### The change in volume per atom and distance to the site's neighbours of point defects in crystals that contain chlorine from calculation

The table below gives the change in volume per atom and distance to the site's neighbours for 7 point defects in crystals that contain chlorine, all of them calculated with MACE-MPA-0 in MACE 0.3.16.

```
crystal,crystal structure,defect,change in volume (%),mean distance to neighbours (Å)
CsAuCl3,I4/mmm,"Pt-doped, cell of 30 atoms",0.4,2.32
Li4Br3Cl,Pm-3m,"S-doped, cell of 32 atoms",3.4,2.42
CuCl,zinc blende,"Br-doped, cell of 32 atoms",1.2,2.47
Li5PCl2,P2/m,"Na-doped, cell of 32 atoms",2.1,2.74
CaClF,P4/nmm,"Cs-doped, cell of 24 atoms",10.5,2.85
BaCl2,fluorite,12.5% K,0.4,3.32
RbCl,R-3m,"12.5% Ba, +1% biaxial strain in the (111) plane",1.5,3.36
```

I see no systematic connection between the change in volume per atom and the distance to the site's neighbours in these data.